# Calculated volume per atom and density for crystals of three elements

Using the chgnet package with CHGNet 0.3.0, the volume per atom and density of 10 crystals of three elements were calculated, and they are listed in the following table. The column for mean atomic mass follows from the formula of each crystal and does not depend on the calculations.

| crystal | volume per atom (Å³) | mean atomic mass (u) | density (g/cm³) |
|---|---|---|---|
| Hf3TiS8 (I-42m) | 19.844 | 70.0 | 5.856 |
| FeCo2Si (Heusler) | 11.135 | 50.4 | 7.524 |
| ZrSi3O8 (Pm) | 13.486 | 25.3 | 3.114 |
| Ni4Si3Ge (P2_1) | 12.546 | 49.0 | 6.480 |
| LiAuSn2 (P-3m1) | 23.759 | 110.3 | 7.711 |
| Al3InAs4 (P-43m) | 24.840 | 61.9 | 4.140 |
| BaTiO3 (I4/m) | 15.908 | 46.6 | 4.868 |
| Ga5SbAs4 (Imm2) | 24.935 | 77.0 | 5.128 |
| ZnSiN2 (R3m) | 10.799 | 30.4 | 4.670 |
| FeNiB2 (Amm2) | 8.046 | 34.0 | 7.025 |

- Among these crystals, the volume per atom is largest for Ga5SbAs4 (24.935 Å³) and smallest for FeNiB2 (8.046 Å³).
- The volume per atom and the mean atomic mass tend to rise together: a larger volume per atom usually goes with a higher mean atomic mass.
- The tendency does not hold for ZrSi3O8 and FeCo2Si. Although the volume per atom of ZrSi3O8 is larger (13.486 Å³ against 11.135 Å³), its mean atomic mass is lower (25.3 u against 50.4 u).
- Taking the 4 crystals that contain silicon separately, their mean volume per atom is 11.992 Å³, compared with 19.555 Å³ for the remaining crystals.